Each row is one of 10 point defects in crystals that contain silicon, and the columns give its change in volume per atom and distance to the site's neighbours as calculated with PET-OMat-S using UPET 0.3.1.

```
crystal,crystal structure,defect,change in volume (%),mean distance to neighbours (Å)
Si3N4,P6_3/m,16.7% Al,3.61,1.836
SiGeO4,Cmmm,"25% N, +1% biaxial strain in the (001) plane",2.12,1.882
SiC,I-4m2,"6.25% B, +0.5% biaxial strain in the (001) plane",0.90,1.945
Si4Ge2SnC3,P3m1,"P-doped, cell of 30 atoms",4.44,2.239
Si3Ge2,Imm2,"Ga-doped, cell of 30 atoms",0.19,2.429
CoPdSi,P-62m,"Al-doped, cell of 27 atoms",0.86,2.441
Si2Ge,Pm,12.5% Ga,1.69,2.450
Si7Ge3,Imm2,6.67% As,0.01,2.475
SiGeSn,P3m1,"Al-doped, cell of 24 atoms",-0.12,2.572
WSi2,I4/mmm,11.1% V,-0.55,2.596
```

In most cases a crystal with a larger change in volume per atom than another has a smaller distance to the site's neighbours. An exception is P-doped Si4Ge2SnC3: its change in volume per atom is larger than that of SiGeO4 with 25% N (4.44 % against 2.12 %), yet its distance to the site's neighbours is larger (2.239 Å against 1.882 Å). The distance to the site's neighbours ranges from 1.836 Å for Si3N4 with 16.7% Al up to 2.596 Å for WSi2 with 11.1% V.